Crystals that contain oxygen: formation energy and minimum direct gap

For 19 crystals that contain oxygen, I give the formation energy and minimum direct gap below. These are calculated values, obtained with SCAN+rVV10 as implemented in VASP.

| crystal | structure | formation energy (eV/atom) | minimum direct gap (eV) |
|---|---|---|---|
| HfO2 | Pca2_1 | −3.9502 | 5.1 |
| YVO4 | I4_1/amd | −3.4027 | 3.3 |
| LaVO4 | I4_1/amd | −3.3924 | 3.4 |
| ScVO4 | I4_1/amd | −3.2459 | 3.0 |
| SiO2 | P3_221 | −3.1128 | 6.8 |
| Ta2O5 | Cmmm | −3.0950 | 3.3 |
| Ba2LaSbO6 | Fm-3m | −2.9867 | 4.9 |
| Ba4CaO5 | I4/m | −2.9187 | 2.5 |
| Ba4SrO5 | I4/m | −2.9134 | 2.4 |
| KNbO3 | P4mm | −2.8944 | 2.9 |
| HfCdO3 | R-3 | −2.8669 | 3.7 |
| NaNbO3 | P4mm | −2.8234 | 3.1 |
| CsNbO3 | P4mm | −2.7893 | 3.0 |
| YCuO2 | R-3m | −2.6904 | 3.0 |
| YAuO2 | R-3m | −2.5429 | 2.8 |
| TaPb2BiO6 | Pmm2 | −1.8186 | 1.8 |
| GaBiSO6 | P312 | −1.3877 | 2.7 |
| NiO2 | CdI2 type | −1.0143 | 1.6 |
| SeO2 | Aea2 | −0.6535 | 2.2 |

For minimum direct gap, the range runs from 1.6 eV for NiO2 up to 6.8 eV for SiO2. Crystals with a higher formation energy mostly have a smaller minimum direct gap, though not in every case.

HfCdO3 and ScVO4 do not fit the tendency. With −2.8669 eV/atom against −3.2459 eV/atom, HfCdO3 has the higher formation energy, while its minimum direct gap of 3.7 eV is larger than the 3.0 eV of ScVO4. The tendency also fails for CsNbO3 and Ba4CaO5. I get −2.7893 eV/atom and −2.9187 eV/atom for the formation energy, so CsNbO3 has the higher formation energy, but I get 3.0 eV and 2.5 eV for the minimum direct gap, so its minimum direct gap is larger. SiO2 and Ta2O5 share almost the same formation energy, at −3.1128 eV/atom and −3.0950 eV/atom, but their minimum direct gap differs, 6.8 eV for SiO2 and 3.3 eV for Ta2O5. The series ScVO4 3.0 eV, YVO4 3.3 eV, LaVO4 3.4 eV varies a single element down its group. The minimum direct gap rises throughout.